**Point defects in crystals that contain oxygen: change in volume per atom and distance to the site's neighbours**

What follows is a table of 9 point defects in crystals that contain oxygen. The change in volume per atom and distance to the site's neighbours in it were calculated at the PBEsol level with VASP.

| crystal | crystal structure | defect | change in volume (%) | mean distance to neighbours (Å) |
|---|---|---|---|---|
| InCu7O4 | C2/m | 12.5% N | -1.96 | 1.8084 |
| RhIr3O8 | Cmmm | N-doped, cell of 24 atoms | 0.01 | 1.9222 |
| Mg2Zn3O5 | R3m | 16.7% Ga | 1.50 | 1.9627 |
| SiO2 | P2_1 | Sb-doped, cell of 36 atoms | 2.21 | 1.9757 |
| IrO2 | rutile | 12.5% Ga, +0.75% biaxial strain in the (001) plane | -0.60 | 1.9774 |
| Ta2O5 | Cmmm | 5% N | -0.15 | 1.9888 |
| WO3 | P4/ncc | 12.5% In | 5.81 | 2.0586 |
| PbTiO3 | P4mm | 8.33% Cl | 9.25 | 2.3764 |
| NiO | R-3m | Pb-doped, cell of 28 atoms | 5.96 | 2.3852 |

There is a general tendency for the distance to the site's neighbours to be larger when the change in volume per atom is larger, but it is a tendency, not a strict rule. Compare N-doped RhIr3O8 with IrO2 with 12.5% Ga. Although N-doped RhIr3O8 has the larger change in volume per atom, 0.01 % against -0.60 %, its distance to the site's neighbours of 1.9222 Å is smaller than that of IrO2 with 12.5% Ga, 1.9774 Å. The change in volume per atom ranges from -1.96 % for InCu7O4 with 12.5% N up to 9.25 % for PbTiO3 with 8.33% Cl.